The table lists the ionisation energy and electron affinity of 8 single layers, calculated with PBEsol in VASP.

| crystal | ionisation energy (eV) | electron affinity (eV) |
|---|---|---|
| CdGeBr4Cl2 | 7.1 | 5.2 |
| VI3 | 5.2 | 5.1 |
| Ge5P6C | 5.6 | 5.0 |
| As4Te3S3 | 4.8 | 4.7 |
| PtSn2Se4S2 | 5.7 | 4.7 |
| GaInS2 | 6.4 | 4.3 |
| Ga5In3Se8 | 5.9 | 4.2 |
| InCl | 5.2 | 2.6 |

The electron affinity ranges from 2.6 eV for InCl to 5.2 eV for CdGeBr4Cl2. In this set, knowing the electron affinity gives no useful indication of the ionisation energy. Of the entries, 3 contain indium. Their mean electron affinity is 3.7 eV, compared with 4.9 eV for the remainder.